# Crystals that contain zirconium compared by density, bulk modulus, minimum optical phonon frequency and maximum zone-centre phonon frequency without LO shift

This table covers 12 crystals that contain zirconium and gives density, bulk modulus, minimum optical phonon frequency and maximum zone-centre phonon frequency without LO shift for each. The values come from PET-MAD-S 1.6 calculations run in UPET.

\begin{tabular}{lrrrrr}
\hline
crystal & structure & density (g/cm³) & bulk modulus (GPa) & min. optical phonon at Γ (cm⁻¹) & max. phonon at Γ, no LO shift (cm⁻¹) \\
\hline
Zr2SnN4 & Imma & 6.306 & 210 & 90 & 810 \\
ZrTaN2 & P-6m2 & 11.129 & 235 & 154 & 696 \\
ZrMo2N3 & P6\_3/mmc & 8.483 & 257 & 70 & 639 \\
Zr3Hf3TiN7 & I4mm & 9.749 & 223 & 63 & 594 \\
Zr4HfCN4 & R3m & 8.277 & 208 & 87 & 551 \\
ZrAl2 & cubic Laves & 4.613 & 111 & 175 & 476 \\
ZrHfAs2P2 & Pm & 7.465 & 114 & 83 & 374 \\
ZrTiV2Si4 & Pmmm & 5.080 & 135 & -96 & 372 \\
ZrZnCu2Se3S & P1 & 5.176 & 67 & 52 & 355 \\
ZrNbMo2 & P2/m & 8.815 & 146 & 131 & 235 \\
Zr2Ti3 & Cm & 5.425 & 88 & 47 & 223 \\
MgZr2Ti & P4/mmm & 4.876 & 68 & 99 & 216 \\
\hline
\end{tabular}

Crystals with a higher bulk modulus tend to have a higher maximum zone-centre phonon frequency without LO shift. ZrNbMo2 breaks the tendency. With 146 GPa, its bulk modulus is higher than the 111 GPa of ZrAl2. Its maximum zone-centre phonon frequency without LO shift of 235 cm⁻¹ is lower than the 476 cm⁻¹ of ZrAl2. Zr2SnN4 and Zr4HfCN4 have nearly the same bulk modulus, 210 GPa and 208 GPa. Their maximum zone-centre phonon frequency without LO shift differs clearly, 810 cm⁻¹ against 551 cm⁻¹. The table lists imaginary frequencies as negative numbers. A structure with such a mode is not stable as given.